## Table of band gap, formation energy, effective hole mass and mean nearest-neighbour distance for crystals that contain zinc

For 8 crystals that contain zinc, the band gap, formation energy, effective hole mass and mean nearest-neighbour distance were calculated with LDA, using CP2K, and the results are collected in the following table.

```
crystal     structure  band gap (eV)  formation energy (eV/atom)  hole mass (mₑ)  mean nearest-neighbour distance (Å)
Zn4TeSe3         P3m1           0.45                       -0.59            0.24                                2.442
Zn3Cd3SeS5       P3m1           1.04                       -0.74            0.31                                2.362
MgZn2CdO4        P3m1           0.51                       -1.75            0.55                                1.976
Mg2Zn3Se5         R3m           1.42                       -0.86            0.31                                2.455
MgZnGe2O6          R3           3.16                       -2.14            2.08                                1.879
ZnCd2HgTe4         Pm           0.38                       -0.31            0.11                                2.706
Zn3CdSe8          R-3           0.57                       -0.33            0.33                                2.462
Mg3ZnSe4           Cm           1.88                       -1.03            0.39                                2.491
```

On the whole, the crystals with the higher formation energy are those with the smaller effective hole mass. Zn3CdSe8 and Zn3Cd3SeS5 form an exception: with formation energy values of -0.33 eV/atom and -0.74 eV/atom, the effective hole mass of Zn3CdSe8 (0.33 mₑ) is larger than that of Zn3Cd3SeS5 (0.31 mₑ). The band gaps obtained with LDA should be read with the understanding that they are usually smaller than measured ones.